# A table of work function, surface energy and mean nearest-neighbour distance for films with (0001) faces

Below are calculated values of the work function, surface energy and mean nearest-neighbour distance for 9 films with (0001) faces, obtained with PBE in the unnamed code.

```
crystal,crystal structure,film,work function (eV),surface energy (J/m²),mean nearest-neighbour distance (Å)
Fe3Co2(0001),R-3m,12.3 Å,4.4,2.6,2.393
Pt2Si3(0001),P6_3/mmc,6.0 Å,4.2,1.1,2.423
TiGe(0001),P6_3/mmc,12.7 Å,4.5,1.2,2.527
Ru3Mo(0001),P6_3/mmc,8.6 Å,4.7,2.4,2.562
Ga2InAu2(0001),P6_3/mmc,6.6 Å,4.1,0.6,2.634
In3Ni2(0001),P-3m1,5.4 Å,4.3,0.9,2.699
Al(0001),P6_3/mmc,4.7 Å,4.3,0.8,2.840
Sn3Bi2(0001),P-3m1,7.0 Å,3.9,0.1,3.139
Nd(0001),P6_3/mmc,5.9 Å,3.0,0.7,3.519
```

The mean nearest-neighbour distance tends to run against the surface energy, being smaller for most crystals whose surface energy is higher. Ru3Mo(0001) and Pt2Si3(0001) run against this tendency. Although the surface energy of Ru3Mo(0001) is higher, 2.4 J/m² as against 1.1 J/m², its mean nearest-neighbour distance (2.562 Å) is larger than that of Pt2Si3(0001) (2.423 Å). Nd(0001) stands out with the largest mean nearest-neighbour distance, 3.519 Å, whereas the smallest value, 2.393 Å, is found for Fe3Co2(0001).